The following table summarises the density and mean nearest-neighbour distance obtained so far for 12 crystals that contain gallium. Every value comes from a calculation with PBEsol, run in Quantum ESPRESSO.

```
crystal            density (g/cm³)  mean nearest-neighbour distance (Å)
Ga2FeO4 (spinel)             5.865                               1.9841
ScGaIn2N4 (R3m)              7.304                               2.2327
ZnAlGaS4 (I-4)               3.387                               2.2762
GaP (wurtzite)               4.168                               2.3505
GaCo (CsCl type)             9.354                               2.4571
Ga3Sb3As4P2 (Cm)             5.527                               2.4843
GaCdSbSe (R3m)               5.628                               2.5530
Ga4Sb3As (P3m1)              5.515                               2.5709
GaIn4As5 (R3m)               5.533                               2.5784
TaGaP (P-62m)               10.157                               2.5833
GaIn3Sb4 (P-43m)             5.673                               2.7281
Ga2Ge2Te5 (P-3m1)            6.554                               2.8060
```

We see no clear relation between the density and the mean nearest-neighbour distance in this table. The highest density in the table belongs to TaGaP (10.157 g/cm³), and the lowest to ZnAlGaS4 (3.387 g/cm³).